## Band gap and lattice parameter c across crystals of space group P312

Table below has 10 crystals of space group P312. Columns: band gap and lattice parameter c. All values calculated with LDA in GPAW.

| crystal | band gap (eV) | c (Å) |
|---|---|---|
| V6SbN2 | 0.00 | 4.4607 |
| V6BiN2 | 0.00 | 4.4693 |
| V6AsN2 | 0.00 | 4.4844 |
| V6PN2 | 0.00 | 4.4989 |
| GaBiSO6 | 2.41 | 4.8393 |
| GaWBiO6 | 1.42 | 4.8674 |
| GaBiSeO6 | 1.51 | 4.8993 |
| GaBiTeO6 | 2.36 | 4.9285 |
| SrPtTeO6 | 2.40 | 5.2796 |
| CdSnPbCl6 | 1.57 | 5.8368 |

- Mean band gap for the 4 crystals that contain vanadium: 0.00 eV. For the rest: 1.95 eV.
- Sorting by band gap roughly sorts by lattice parameter c too. A larger band gap mostly goes with a larger lattice parameter c.
- One case that does not fit: GaBiSO6 against CdSnPbCl6. The band gap of GaBiSO6 is larger (2.41 eV against 1.57 eV). Its lattice parameter c is smaller (4.8393 Å against 5.8368 Å).

LDA usually gives band gaps smaller than measured. Whether each of these crystals can be made is open. These calculations don't answer it, and some crystals exist only on paper.